**A comparison of mean nearest-neighbour distance and surface energy among films with (010) faces that contain oxygen**

The mean nearest-neighbour distance and surface energy shown below for 9 films with (010) faces that contain oxygen were calculated with MACE-MPA-0, with every run done in MACE.

```
crystal         crystal structure    film  mean nearest-neighbour distance (Å)  surface energy (J/m²)
LaLuO3(010)                P2_1/m   5.6 Å                                2.183                  1.229
Mg2CdO3(010)                 Immm   4.4 Å                                2.171                  0.574
Ag3O4(010)                 P2_1/c   9.2 Å                                2.034                  0.744
MgZnO2(010)                Pmc2_1  16.8 Å                                1.965                  1.219
RhIrO4(010)                  Cmmm   6.4 Å                                1.953                  0.744
MgZn4CdO6(010)                 Cm   5.0 Å                                1.940                  0.892
Li2AlGaO4(010)               C2/m   7.1 Å                                1.918                  1.638
Ti2N2O(010)                Cmc2_1   6.0 Å                                1.827                  1.235
SiGeN2O(010)                   Cc   8.5 Å                                1.689                  1.673
```

SiGeN2O(010) has the highest surface energy in the set, at 1.673 J/m², while the lowest surface energy belongs to Mg2CdO3(010), at 0.574 J/m². Crystals with a higher surface energy tend to have a smaller mean nearest-neighbour distance, though not without exceptions. LaLuO3(010) goes against the trend when set beside RhIrO4(010). Its surface energy is higher, 1.229 J/m² against 0.744 J/m², while its mean nearest-neighbour distance is larger, 2.183 Å against 1.953 Å.